Values of mean nearest-neighbour distance and lattice thermal conductivity at 300 K for 10 crystals of space group R3m are given below. They were computed with VASP using PBEsol.

| crystal | mean nearest-neighbour distance (Å) | lattice thermal conductivity at 300 K (W/(m K)) |
|---|---|---|
| AlN | 1.89 | 207.42 |
| GaN | 1.95 | 152.19 |
| InN | 2.16 | 76.07 |
| GaAlAs2 | 2.46 | 34.96 |
| AlInAsP | 2.47 | 32.00 |
| AlGaSbAs | 2.51 | 22.70 |
| Ga3B2Sb5 | 2.44 | 17.05 |
| AlGa3InSb5 | 2.67 | 11.97 |
| CuGeAsTe | 2.43 | 10.56 |
| AlInBi2 | 2.79 | 4.31 |

Lattice thermal conductivity at 300 K and mean nearest-neighbour distance tend to move in opposite directions across the table. One exception: lattice thermal conductivity at 300 K is 32.00 W/(m K) for AlInAsP and 10.56 W/(m K) for CuGeAsTe, while mean nearest-neighbour distance is 2.47 Å for AlInAsP and 2.43 Å for CuGeAsTe, so the mean nearest-neighbour distance of AlInAsP is larger despite its higher lattice thermal conductivity at 300 K.

For the 3 entries that contain nitrogen, the mean lattice thermal conductivity at 300 K is 145.23 W/(m K). It is 19.08 W/(m K) for all other entries. Lattice thermal conductivity at 300 K decreases at every step down the group in the series AlN 207.42 W/(m K), GaN 152.19 W/(m K), InN 76.07 W/(m K). Among the crystals listed, lattice thermal conductivity at 300 K is highest for AlN and lowest for AlInBi2, with 207.42 W/(m K) and 4.31 W/(m K) respectively.